The table summarizes the density and mean nearest-neighbour distance computed for 8 crystals of space group P4/mmm that contain platinum, using the r2SCAN method as implemented in the unnamed code. The mean atomic mass column is determined by the formula of each crystal, not by the calculations.

```
crystal   density (g/cm³)  mean nearest-neighbour distance (Å)  mean atomic mass (u)
CuPtS2               8.80                                2.467                 80.69
Cd4CuPt              9.39                                2.715                118.04
ZnPtTeSe             9.53                                2.728                116.76
CdPtTeSe             9.59                                2.790                128.52
PtSiGe               9.59                                2.520                 98.60
HgPtTeSe            11.16                                2.805                150.56
AlPt                12.79                                2.656                111.03
Pt3Rh               19.16                                2.728                172.04
```

As a general tendency, crystals whose mean atomic mass is higher also have a larger mean nearest-neighbour distance. This tendency is not followed by Pt3Rh and CdPtTeSe. Although the mean atomic mass of Pt3Rh is higher (172.04 u against 128.52 u), its mean nearest-neighbour distance of 2.728 Å is smaller than the 2.790 Å of CdPtTeSe. The series ZnPtTeSe 2.728 Å, CdPtTeSe 2.790 Å, HgPtTeSe 2.805 Å shows the mean nearest-neighbour distance growing at each step as one element is replaced by the next heavier member of its group. The largest mean nearest-neighbour distance is found for HgPtTeSe (2.805 Å), the smallest for CuPtS2 (2.467 Å).